# Results for crystals that contain germanium: band gaps

Using VASP 6.6.1 at the HLE17 level, we calculated the band gaps of 10 crystals that contain germanium. The table summarizes the results. The crystal structures were relaxed beforehand with r2SCAN. Mean atomic masses follow from the composition and are not outputs of the calculations.

| crystal | structure | mean atomic mass (u) | band gap (eV) |
|---|---|---|---|
| GeSn | P-6m2 | 96 | 0.00 |
| CdGe2SnP4 | I-4 | 63 | 0.00 |
| ZnGeN2 | Pna2_1 | 42 | 2.50 |
| Sr6GeO8 | Fm-3m | 48 | 2.95 |
| GeS2 | I-42d | 46 | 3.00 |
| ZnCdGe2P4 | I-4 | 56 | 1.33 |
| Zr2SiGeO8 | I-4m2 | 34 | 4.90 |
| Ti2SiGeO8 | I-4m2 | 27 | 2.53 |
| Ba6GeO8 | Fm-3m | 68 | 2.13 |
| SiGe | P-3m1 | 50 | 0.46 |

The mean band gap is 3.13 eV among the 4 crystals that contain oxygen and 1.22 eV among the others. Crystals with a larger band gap tend to have a lower mean atomic mass. Compared with ZnGeN2, Sr6GeO8 has a larger band gap, 2.95 eV against 2.50 eV, and nevertheless a higher mean atomic mass, 48 u against 42 u.